**Crystals of space group P-4m2 that contain phosphorus: elastic constant C44, formation energy and lattice parameter a**

This log entry collects the elastic constant C44, formation energy and lattice parameter a of 7 crystals of space group P-4m2 that contain phosphorus, calculated at the PBEsol level in the unnamed code.

| crystal | C44 (GPa) | formation energy (eV/atom) | a (Å) |
|---|---|---|---|
| Al3CuP2S2 | 50 | −0.70 | 3.799 |
| Ga3CuP2Se2 | 51 | −0.42 | 3.876 |
| AlBP2 | 87 | −0.25 | 3.470 |
| GaIn3As2P2 | 41 | −0.22 | 4.146 |
| GaBP2 | 101 | −0.21 | 3.472 |
| In3AsP2 | 40 | −0.20 | 4.208 |
| InBP2 | 69 | 0.05 | 3.555 |

InBP2 has the highest formation energy of the set, 0.05 eV/atom, while the lowest formation energy is that of Al3CuP2S2, −0.70 eV/atom. No clear relation between lattice parameter a and formation energy shows up in this table. Replacing one element by the next one down its group raises the formation energy every time: AlBP2 −0.25 eV/atom, GaBP2 −0.21 eV/atom, InBP2 0.05 eV/atom. The 3 crystals that contain indium have a mean formation energy of −0.12 eV/atom, against −0.39 eV/atom for the rest.